Calculated longitudinal speed of sound, formation energy and Young's modulus of crystals that contain silicon

Using UPET 0.3.1 at the PET-OMAD-S level, I obtained the longitudinal speed of sound, formation energy and Young's modulus for 9 crystals that contain silicon, as tabulated below.

| crystal | longitudinal speed of sound (km/s) | formation energy (eV/atom) | Young's modulus (GPa) |
|---|---|---|---|
| SiGeSnPb5 (P222) | 2.69 | 0.30 | 34.3 |
| Cd2SiGeAs4 (I-4) | 4.33 | −0.08 | 74.4 |
| Cd2SiGeAs2P2 (C2) | 4.77 | −0.11 | 82.5 |
| SiGeSnN4 (I2_12_12_1) | 7.05 | −0.36 | 199.2 |
| ZrTaSi2 (Pmmm) | 5.23 | −0.43 | 145.2 |
| Ti4NbW2MoSi8 (Amm2) | 6.18 | −0.43 | 186.2 |
| NbWMoSi6 (Fmm2) | 7.25 | −0.53 | 346.4 |
| NbSi2 (P6_422) | 7.47 | −0.66 | 286.0 |
| Zr2Ta3Si2C3 (R3m) | 5.23 | −0.68 | 167.5 |

SiGeSnPb5 shows the highest formation energy in the table, 0.30 eV/atom, while Zr2Ta3Si2C3 shows the lowest, −0.68 eV/atom. As a rule, though not without exceptions, the crystals with a higher Young's modulus are those whose formation energy is lower. Compare SiGeSnN4 and Zr2Ta3Si2C3. The Young's modulus of SiGeSnN4 is higher (199.2 GPa against 167.5 GPa), but its formation energy is higher (−0.36 eV/atom against −0.68 eV/atom), contrary to the tendency. Averaged over the 4 crystals that contain germanium, the formation energy is −0.06 eV/atom. The remaining crystals average −0.55 eV/atom. Some of these crystals exist only on paper, and calculations like mine do not show whether all of them can be made.